For 8 crystals that contain fluorine, the minimum direct gaps were computed with LDA. The program used was ABINIT. The table summarises the results. It should be mentioned that the crystal structures were taken from an earlier relaxation with r2SCAN. The mean atomic mass given in the table is not a result of the calculations. It follows directly from the chemical formula.

```
crystal,structure,minimum direct gap (eV),mean atomic mass (u)
RbO3F,R3m,2.3,30.49
TaO2F,P4/mmm,2.5,57.99
SbF3,Fm-3m,3.5,44.69
ZnTlF3,cubic perovskite,3.9,65.35
BiF3,Fm-3m,4.2,66.49
Rb2KAsF6,Fm-3m,4.5,39.89
Cs2TiF6,P-3m1,5.0,47.52
YF3,Fm-3m,6.1,36.48
```

Of the crystals in the table, YF3 has the largest minimum direct gap, 6.1 eV, and RbO3F has the smallest, 2.3 eV. Knowing the mean atomic mass of a crystal in this table does not allow a reliable guess at its minimum direct gap.